Crystals of space group P3m1: elastic constant C12 and shear modulus

Here are 8 crystals of space group P3m1, with their elastic constant C12 and shear modulus as calculated with MACE-MPA-0 using MACE.

```
crystal     C12 (GPa)  shear modulus (GPa)
Al2CS           96.00                55.71
NiIr2Ru        234.83               145.98
AlIn2As3        40.76                22.98
Ti3Al2MoN2      89.31               111.17
CdCo7O8        121.56                39.70
TaCr4CN4       152.24               119.83
HfW2Mo3C6      235.67               147.29
TaAlN2         195.60                69.96
```

Where the elastic constant C12 is higher, the shear modulus is mostly higher too. The tendency has exceptions, among them CdCo7O8 and Ti3Al2MoN2. Although the elastic constant C12 of CdCo7O8 is higher, at 121.56 GPa against 89.31 GPa, its shear modulus is lower: 39.70 GPa against 111.17 GPa. On average, the elastic constant C12 comes to 105.42 GPa for the 4 crystals that contain aluminium, and to 186.07 GPa for the rest. HfW2Mo3C6 tops the list for elastic constant C12 with 235.67 GPa, while AlIn2As3 comes last with 40.76 GPa.